This record gives calculated effective electron mass and volume per atom for 12 crystals of space group Pm that contain selenium. The calculations were run in VASP 6.6.1 with r2SCAN+D3(BJ).

| crystal | electron mass (mₑ) | volume per atom (Å³) |
|---|---|---|
| Ga8Te3Se3S2 | 0.19 | 25.92 |
| Sb5As3Se12 | 0.35 | 26.68 |
| In8Te3Se3S2 | 0.12 | 31.16 |
| W4TeSe3S4 | 0.44 | 19.83 |
| InSbSe | 0.36 | 33.49 |
| Mo4Te6SeS | 0.81 | 23.70 |
| BiSb3Te2Se4 | 0.13 | 29.46 |
| In2SeS | 0.15 | 27.99 |
| Hg4SeS3 | 0.49 | 25.45 |
| GaIn3Se4 | 0.13 | 28.19 |
| Al8Te3Se3S2 | 0.57 | 26.42 |
| WSeS | 0.49 | 19.27 |

A larger volume per atom mostly went together with a smaller effective electron mass. Against the tendency, InSbSe shows a larger volume per atom than In2SeS (33.49 Å³ vs. 27.99 Å³), while its effective electron mass is larger (0.36 mₑ vs. 0.15 mₑ).

The tendency likewise did not hold for Al8Te3Se3S2 and W4TeSe3S4. The volume per atom of Al8Te3Se3S2 was larger at 26.42 Å³, compared with 19.83 Å³ for W4TeSe3S4, while its effective electron mass was larger, at 0.57 mₑ compared with 0.44 mₑ. A mean effective electron mass of 0.19 mₑ was found for the 4 crystals that contain indium, compared with 0.43 mₑ for the remainder. In the series Al8Te3Se3S2 0.57 mₑ, Ga8Te3Se3S2 0.19 mₑ, In8Te3Se3S2 0.12 mₑ, where one element moved down a group, the effective electron mass fell at each step. The upper end of the effective electron mass range was 0.81 mₑ, for Mo4Te6SeS. The lower end was 0.12 mₑ, for In8Te3Se3S2.